Entries: 18 crystals that contain boron. Columns: density of states near the Fermi level, density and volume per atom, as calculated with r2SCAN in VASP. The mean atomic mass follows directly from the formula and is not a calculated value.

| crystal | DOS within 0.2 eV of the Fermi level (states/eV per atom) | mean atomic mass (u) | density (g/cm³) | volume per atom (Å³) |
|---|---|---|---|---|
| Al2InBAs4 (P3m1) | 0.031 | 60 | 4.527 | 22.0 |
| BSi2Sb (I-42d) | 0.043 | 47 | 4.230 | 18.5 |
| In2BSb2P (I-4m2) | 0.046 | 86 | 5.492 | 25.9 |
| InBAs2 (R3m) | 0.050 | 69 | 5.498 | 20.8 |
| LuB6 (Pm-3m) | 0.113 | 34 | 5.915 | 9.6 |
| LiB (NiAs type) | 0.152 | 9 | 1.367 | 10.8 |
| MgSi2B2 (Pnnm) | 0.190 | 20 | 2.469 | 13.7 |
| ZnGeB4 (Pmmm) | 0.200 | 30 | 5.203 | 9.6 |
| InBC (P-6m2) | 0.226 | 46 | 6.191 | 12.3 |
| TaNb2B2 (P4/mbm) | 0.252 | 78 | 10.175 | 12.7 |
| Nb2BAs (P6_3/mmc) | 0.287 | 68 | 7.570 | 14.9 |
| InPd6BBi (P-6) | 0.318 | 108 | 11.312 | 15.9 |
| Cd3Ge3B2C2 (P-6m2) | 0.321 | 60 | 6.386 | 15.6 |
| V2B3 (Cmcm) | 0.377 | 27 | 5.410 | 8.2 |
| V3B4 (Immm) | 0.384 | 28 | 5.500 | 8.5 |
| LaCr2B6 (Immm) | 0.429 | 34 | 5.945 | 9.6 |
| LuOs3B2 (P6/mmm) | 0.504 | 128 | 16.127 | 13.2 |
| YPt3B (Pm-3m) | 0.533 | 137 | 14.165 | 16.1 |

Where the density is higher, the density of states near the Fermi level is higher in most cases. InBC and V2B3 run against this: InBC has the higher density (6.191 g/cm³ against 5.410 g/cm³), yet its density of states near the Fermi level is lower, 0.226 states/eV per atom against 0.377 states/eV per atom.

In2BSb2P and V2B3 have nearly the same density (5.492 g/cm³ and 5.410 g/cm³), but their density of states near the Fermi level differs clearly: 0.046 states/eV per atom against 0.377 states/eV per atom. The density of states near the Fermi level is highest for YPt3B and lowest for Al2InBAs4, at 0.533 states/eV per atom and 0.031 states/eV per atom.